Calculated band gaps for crystals that contain molybdenum

This page collects 10 crystals that contain molybdenum together with their band gaps, which we calculated with PBE0@PBE using GPAW 26.7.0. Before these calculations, all structures were relaxed with PBE+D3(BJ). Unlike the other columns, the mean atomic mass comes straight from the formula rather than from the calculations.

```
crystal         band gap (eV)  mean atomic mass (u)
MoTeSe (P-3m1)           1.39                 100.8
W3MoSe12 (P4)            1.27                  99.7
WMoSe4 (P-6m2)           1.86                  99.3
WMoSe4 (Pmma)            1.88                  99.3
W3MoS8 (P-6m2)           1.96                  75.3
WMoS4 (Pmma)             1.94                  68.0
WMoS4 (P-6m2)            1.94                  68.0
Mo4Se3S5 (Pm)            1.81                  65.1
Mo2SeS3 (C2/m)           1.84                  61.2
Mo2SeS3 (P3m1)           1.82                  61.2
```

Knowing the mean atomic mass of a crystal here does not tell you much about its band gap, since the two are not related in any obvious way. MoTeSe and WMoSe4 (P-6m2) match closely in mean atomic mass (100.8 u versus 99.3 u) but are well apart in band gap, where MoTeSe has 1.39 eV and WMoSe4 (P-6m2) has 1.86 eV.